## Results for chlorine-doped crystals: distance to the site's neighbours and change in volume per atom

The table lists the distance to the site's neighbours and change in volume per atom of 9 chlorine-doped crystals, calculated with r2SCAN in VASP 6.6.1.

```
crystal,crystal structure,defect,mean distance to neighbours (Å),change in volume (%)
WMo3C4,P6_3/mmc,"Cl-doped, cell of 32 atoms",2.3981,2.63
Cd3Hg3Te4S2,Pm,"Cl-doped, cell of 24 atoms",2.9768,0.10
HgTe,zinc blende,"Cl-doped, cell of 32 atoms",3.0208,0.32
Al2GaF9,Cmmm,"Cl-doped, cell of 24 atoms",2.1785,4.50
Si,diamond,"Cl-doped, cell of 32 atoms",2.7326,1.74
PtTe2,CdI2 type,"Cl-doped, cell of 27 atoms",2.7755,0.44
Cd2HgTeS2,P3m1,"Cl-doped, cell of 24 atoms",2.9611,3.27
MgZnW2O8,P2,"Cl-doped, cell of 24 atoms",2.3437,5.88
Nb2CN,P-6m2,"Cl-doped, cell of 48 atoms",2.3795,1.46
```

The distance to the site's neighbours ranges from 2.1785 Å for Cl-doped Al2GaF9 to 3.0208 Å for Cl-doped HgTe. As a tendency, change in volume per atom and distance to the site's neighbours move in opposite directions across these crystals. The tendency does not hold for Cl-doped Cd2HgTeS2 and Cl-doped Nb2CN. With 3.27 % against 1.46 %, Cl-doped Cd2HgTeS2 leads in change in volume per atom, while its distance to the site's neighbours of 2.9611 Å is larger than the 2.3795 Å of Cl-doped Nb2CN. Averaged over the 4 crystals that contain tellurium, the distance to the site's neighbours is 2.9335 Å, compared with 2.4065 Å for the rest.